I ran WC calculations in SIESTA for 11 crystals that contain cobalt, and the table gives their densities of states near the Fermi level. For the structures, I used the result of a relaxation with PBE done before these runs. The mean atomic mass is fixed by the formula of each crystal, so it is not an output of the calculations.

```
crystal,DOS within 0.2 eV of the Fermi level (states/eV per atom),mean atomic mass (u)
LaCo5 (P6/mmm),1.7,72.3
CoNi3Pd2 (Amm2),1.4,74.6
Fe2Co3Ni5 (P4/mmm),1.4,58.2
CoNi2Cu2 (I4/mmm),1.3,60.7
MnCoNi6 (P4/mmm),1.1,58.3
Al4Co2WMo (Pmm2),0.8,63.2
Hf3Co3Si2Ge (P-62m),0.7,93.5
MnCoB2 (Pmn2_1),0.5,33.9
CoNiSiGe (P2_1),0.5,54.6
CoNiSi2As2 (R3m),0.4,53.9
Co2NiSi6 (I4/mmm),0.3,38.3
```

In this set, LaCo5 has the highest density of states near the Fermi level and Co2NiSi6 the lowest density of states near the Fermi level, with values of 1.7 states/eV per atom and 0.3 states/eV per atom. Crystals with a higher mean atomic mass mostly have a higher density of states near the Fermi level as well. Against this trend, Hf3Co3Si2Ge has a density of states near the Fermi level of 0.7 states/eV per atom, which is lower than the 1.4 states/eV per atom of Fe2Co3Ni5, although its mean atomic mass of 93.5 u is higher than the 58.2 u of Fe2Co3Ni5. I split the table into the 4 crystals that contain silicon and the others. The mean density of states near the Fermi level is 0.5 states/eV per atom in the first group and 1.2 states/eV per atom in the second.

Whether each of these crystals can actually be made is not something these calculations show, and some exist only on paper.